Calculations with LDA in VASP 6.6.1 provided the band gaps of the 10 crystals of two elements in the table. The calculations used crystal structures that had been relaxed with PBEsol. The mean atomic mass in the table is determined by the composition alone and is not an output of the calculations.

| crystal | structure | band gap (eV) | mean atomic mass (u) |
|---|---|---|---|
| MgAu | CsCl type | 0.00 | 110.6 |
| CrB | Cmcm | 0.00 | 31.4 |
| SrAl2 | P6/mmm | 0.00 | 47.2 |
| TaMn2 | P6_3/mmc | 0.00 | 96.9 |
| MnFe3 | P4/mmm | 0.00 | 55.6 |
| SrSe | rock salt | 1.96 | 83.3 |
| ZnS | P6_3mc | 2.03 | 48.7 |
| Al2O3 | R3m | 4.09 | 20.4 |
| SiO2 | P4_12_12 | 5.38 | 20.0 |
| Al2O3 | R-3 | 5.81 | 20.4 |

Averaged over the 3 crystals that contain oxygen, the band gap is 5.09 eV, while the other crystals give a mean of 0.57 eV. A larger band gap is mostly accompanied by a lower mean atomic mass in this table. An exception is SrSe: its band gap is larger than that of CrB (1.96 eV against 0.00 eV), yet its mean atomic mass is higher (83.3 u against 31.4 u).